Table of density, maximum zone-centre phonon frequency without LO shift and refractive index for crystals of space group Imm2

This section reports the density, maximum zone-centre phonon frequency without LO shift and refractive index of 7 crystals of space group Imm2. The values were calculated with VASP 6.6.1, using LDA.

```json
[
  {"crystal": "MgZn2Te3", "density (g/cm³)": 5.160, "max. phonon at Γ, no LO shift (cm⁻¹)": 268.43, "long-wavelength refractive index": 2.79},
  {"crystal": "MgZn2O3", "density (g/cm³)": 4.912, "max. phonon at Γ, no LO shift (cm⁻¹)": 562.00, "long-wavelength refractive index": 2.01},
  {"crystal": "MgZn2Se3", "density (g/cm³)": 4.732, "max. phonon at Γ, no LO shift (cm⁻¹)": 301.83, "long-wavelength refractive index": 2.53},
  {"crystal": "Al4GaAs5", "density (g/cm³)": 4.091, "max. phonon at Γ, no LO shift (cm⁻¹)": 366.70, "long-wavelength refractive index": 3.19},
  {"crystal": "Ga2S3", "density (g/cm³)": 3.842, "max. phonon at Γ, no LO shift (cm⁻¹)": 398.26, "long-wavelength refractive index": 2.56},
  {"crystal": "P3N5", "density (g/cm³)": 3.717, "max. phonon at Γ, no LO shift (cm⁻¹)": 1175.25, "long-wavelength refractive index": 2.31},
  {"crystal": "MgZn2S3", "density (g/cm³)": 3.527, "max. phonon at Γ, no LO shift (cm⁻¹)": 372.93, "long-wavelength refractive index": 2.32}
]
```

When the crystals are compared in pairs, the one with the higher refractive index usually has the lower maximum zone-centre phonon frequency without LO shift. A counterexample is Al4GaAs5, whose refractive index (3.19) is higher than that of MgZn2Te3 (2.79) but whose maximum zone-centre phonon frequency without LO shift (366.70 cm⁻¹) is higher than the value for MgZn2Te3 (268.43 cm⁻¹).